Calculated formation energy and mean nearest-neighbour distance for 11 crystals of space group P3m1. Method: rev-vdW-DF2. Code: CP2K. Not computed: mean atomic mass. It is fixed by the formula.

\begin{tabular}{lrrr}
\hline
crystal & formation energy (eV/atom) & mean nearest-neighbour distance (Å) & mean atomic mass (u) \\
\hline
Si3Ge5 & 0.05 & 2.43 & 56 \\
Ge2Se3S & -0.17 & 2.57 & 69 \\
Ge4TeSe4S3 & -0.18 & 2.58 & 69 \\
NbSnSe2S2 & -0.55 & 2.62 & 72 \\
WMoTeS3 & -0.75 & 2.49 & 84 \\
Mo4Te5S3 & -0.45 & 2.60 & 93 \\
HfWSe2S2 & -1.01 & 2.53 & 97 \\
ReW3Se4S4 & -0.63 & 2.46 & 98 \\
Re4Se5S3 & -0.21 & 2.47 & 103 \\
Pt4Se7S & -0.38 & 2.53 & 114 \\
GeBi3SbTe7 & -0.20 & 3.09 & 143 \\
\hline
\end{tabular}

For mean nearest-neighbour distance, GeBi3SbTe7 is at the top with 3.09 Å and Si3Ge5 at the bottom with 2.43 Å. No clear link between mean atomic mass and mean nearest-neighbour distance in this table.